We start with 11 crystals that contain bismuth. Their degree of spin polarisation near the Fermi level, maximum atomic spin moment and density were calculated with PBEsol in VASP, and the table shows the results. The mean atomic mass, by contrast, is not a result of the calculations. It can be found from the formula.

```
crystal        structure  mean atomic mass (u)  degree of spin polarisation (%)  max. spin moment of an atom (μB)  density (g/cm³)
Er2BiO2           I4/mmm                115.10                               95                             2.688            9.592
KCrBiO3             Imm2                 58.01                               39                             2.647            6.561
CaMn2Bi2           P-3m1                113.58                               51                             3.867            7.130
FeBiS3               R3m                 72.20                               55                             2.266            6.061
SmInRh2Bi           I4mm                136.00                               78                             5.502           10.146
KFe2BiAs            I4mm                 86.94                               18                             1.864            6.769
BaCaMn2Bi4          P4mm                140.40                               15                             3.638            8.206
HoPtBi      half-Heusler                189.66                               88                             3.611           12.818
Na2NdBiSb         P4/nmm                104.19                               91                             3.317            5.927
AlFe2BiO6           C2/m                 44.36                               23                             1.712            6.074
AlNiBi2O6             R3                 59.96                              100                             0.759            8.917
```

SmInRh2Bi stands out with the largest maximum atomic spin moment in the table (5.502 μB), while the smallest maximum atomic spin moment belongs to AlNiBi2O6 (0.759 μB). Crystals with a larger maximum atomic spin moment tend to have a higher mean atomic mass as well, although the trend is not strict.

One exception is worth pointing out: KCrBiO3 has a larger maximum atomic spin moment than KFe2BiAs (2.647 μB against 1.864 μB), but its mean atomic mass is lower, 58.01 u compared with 86.94 u. Averaged over the 4 crystals that contain oxygen, the maximum atomic spin moment is 1.952 μB. For the remaining crystals the average is 3.438 μB.